### Table of maximum gap near the Fermi level and substitution energy for magnesium-doped crystals

We look at 6 magnesium-doped crystals. The table gives their maximum gap near the Fermi level and substitution energy. The values were calculated in ABINIT with PBE.

```
crystal     crystal structure                      defect  max. gap near the Fermi level (eV)  substitution energy (eV)
Al2GaInN4                P3m1  Mg-doped, cell of 32 atoms                                 1.6                    -0.898
Al3Ga2InN6                 Cm  Mg-doped, cell of 24 atoms                                 1.9                     1.187
LiSnCl3                   R3c  Mg-doped, cell of 30 atoms                                 2.5                     1.262
Al5GaN6                    R3  Mg-doped, cell of 48 atoms                                 3.5                     3.354
AlBN2                    P3m1  Mg-doped, cell of 36 atoms                                 4.1                     3.502
LuY2ScO6                 P3m1  Mg-doped, cell of 40 atoms                                 3.8                     4.754
```

There is a trend. A larger maximum gap near the Fermi level tends to go with a higher substitution energy. Not every pair follows the trend. Take Mg-doped AlBN2 and Mg-doped LuY2ScO6, with a maximum gap near the Fermi level of 4.1 eV and 3.8 eV. The substitution energy values are 3.502 eV and 4.754 eV. So the substitution energy of Mg-doped AlBN2 is lower, against the trend. 3 crystals in the table contain gallium. Their mean substitution energy is 1.214 eV. The other crystals have a mean substitution energy of 3.173 eV. The substitution energy ranges from -0.898 eV for Mg-doped Al2GaInN4 to 4.754 eV for Mg-doped LuY2ScO6.

Each defect is neutral. Its energy assumes that atoms are exchanged with the pure elements.